This table contains calculated minimum direct gaps for 8 crystals that contain molybdenum. Method: G0W0@PBEsol. Program: VASP. All structures had been relaxed with rev-vdW-DF2 before these calculations. Mean atomic mass: obtained from the formula, not computed.

```
crystal    structure  mean atomic mass (u)  minimum direct gap (eV)
MoO3          P2_1/m                  36.0                      4.1
MoSeS         P6_3mc                  69.0                      2.0
W3MoSe8         Pmm2                 106.6                      1.5
Mo2TeSe3        P3m1                  92.7                      1.4
MoTe2       P6_3/mmc                 117.0                      1.3
WMo3Te4S4         Pm                  92.5                      1.2
WMoTe4         P-6m2                 131.7                      1.2
W2Mo2Te7S         Pm                 123.7                      1.0
```

W2Mo2Te7S has the smallest minimum direct gap in the table, at 1.0 eV. The largest minimum direct gap, 4.1 eV, is found for MoO3. Where the minimum direct gap is larger, the mean atomic mass is mostly lower. The tendency does not hold in every case. Compare W3MoSe8 and WMo3Te4S4: the former has the larger minimum direct gap (1.5 eV against 1.2 eV), but its mean atomic mass is higher (106.6 u against 92.5 u). Among the 5 crystals that contain tellurium, the minimum direct gap averages 1.2 eV. The other crystals average 2.5 eV.